# Calculated volume per atom, longitudinal speed of sound and elastic constant C44 of crystals that contain palladium

The following volume per atom, longitudinal speed of sound and elastic constant C44 of 6 crystals that contain palladium come from calculations I ran in CP2K with PBE.

| crystal | structure | volume per atom (Å³) | longitudinal speed of sound (km/s) | C44 (GPa) |
|---|---|---|---|---|
| PdPtSe2 | P-3m1 | 19.165 | 3.57 | 6 |
| Au3Pd | Cu3Au type | 17.229 | 3.33 | 37 |
| LuPd3 | Cu3Au type | 17.151 | 4.22 | 77 |
| Pd3Ge | Cu3Au type | 15.379 | 4.61 | 66 |
| Pd2SiGe | P4/mmm | 15.348 | 4.37 | 24 |
| AlPd | CsCl type | 14.665 | 5.40 | 80 |

Where the longitudinal speed of sound is higher, the volume per atom tends to be smaller. PdPtSe2 goes against this. Its longitudinal speed of sound is higher than that of Au3Pd (3.57 km/s against 3.33 km/s), yet its volume per atom is larger (19.165 Å³ against 17.229 Å³). I find the largest value of volume per atom for PdPtSe2, 19.165 Å³, and the smallest for AlPd, 14.665 Å³.

Volumes from PBE are usually slightly larger than measured ones, which makes the densities slightly too low.